# Calculated values of effective hole mass, band gap, volume per atom and density for crystals that contain aluminium

Here we gather the calculated effective hole mass, band gap, volume per atom and density of 9 crystals that contain aluminium. Every value was obtained with PBEsol using VASP 6.6.1. The band gaps from PBEsol should be read with the usual caution, since they tend to be smaller than measured ones.

| crystal | structure | hole mass (mₑ) | band gap (eV) | volume per atom (Å³) | density (g/cm³) |
|---|---|---|---|---|---|
| Al2BAsN4 | Cm | 0.98 | 0.73 | 9.4 | 4.3 |
| Ta3NbAl4O16 | Immm | 1.64 | 1.67 | 10.3 | 6.7 |
| Sc3Al2InN6 | P-1 | 0.47 | 1.30 | 10.5 | 5.1 |
| Sc2AlInN4 | C2 | 0.45 | 1.54 | 10.9 | 5.5 |
| ScAl2BiO6 | P-3m1 | 1.26 | 1.86 | 11.5 | 5.8 |
| Y2ScAl2In3N8 | Pm | 0.67 | 1.40 | 11.8 | 6.5 |
| Al3GaB2P6 | P31m | 0.40 | 0.82 | 17.1 | 2.9 |
| AlGaIn4P6 | Cm | 0.18 | 0.96 | 23.6 | 4.4 |
| Al2Ga2SbAs3 | C2 | 0.13 | 0.74 | 24.2 | 4.6 |

The table suggests that the band gap follows the density in the same direction, so that a higher density generally goes along with a larger band gap. A counterexample is provided by Al2BAsN4, whose density of 4.3 g/cm³ is higher than the 2.9 g/cm³ of Al3GaB2P6, while its band gap (0.73 eV) is nevertheless smaller than the 0.82 eV of Al3GaB2P6. Of all the crystals in the table, ScAl2BiO6 has the largest band gap, at 1.86 eV, whereas Al2BAsN4 has the smallest band gap, at 0.73 eV.